The table below lists 9 crystals of three elements with their density of states near the Fermi level, degree of spin polarisation near the Fermi level and maximum atomic spin moment. All of these values come from PBE calculations run in CP2K 2026.2. Before any of this, the structures had already been relaxed with PBE+D3(BJ).

```
crystal	DOS within 0.2 eV of the Fermi level (states/eV per atom)	degree of spin polarisation (%)	max. spin moment of an atom (μB)
LiV3Se6 (P-3m1)	0.6	2.19	0.97
OsI2Br2 (Cmmm)	0.9	10.55	0.38
Re2Te3Se (P3m1)	0.9	23.96	0.53
RuWO4 (P-6m2)	0.6	30.81	0.60
VMoSe4 (P-6m2)	0.2	35.37	1.13
NbCrS4 (Cm)	0.4	48.40	0.68
VSn2Se6 (P-3m1)	0.4	68.72	1.81
VSnSe4 (P-3m1)	0.4	69.46	1.67
NiRhCl6 (C2)	0.6	86.87	0.99
```

In general, a higher density of states near the Fermi level comes with a smaller maximum atomic spin moment in this table, with some exceptions. One pair that breaks the pattern is VSn2Se6 and VMoSe4. The density of states near the Fermi level of VSn2Se6 is 0.4 states/eV per atom and that of VMoSe4 is 0.2 states/eV per atom, yet the maximum atomic spin moment of VSn2Se6, 1.81 μB, is larger than the 1.13 μB of VMoSe4. If you scan the maximum atomic spin moment column, the top value belongs to VSn2Se6 with 1.81 μB and the bottom value to OsI2Br2 with 0.38 μB.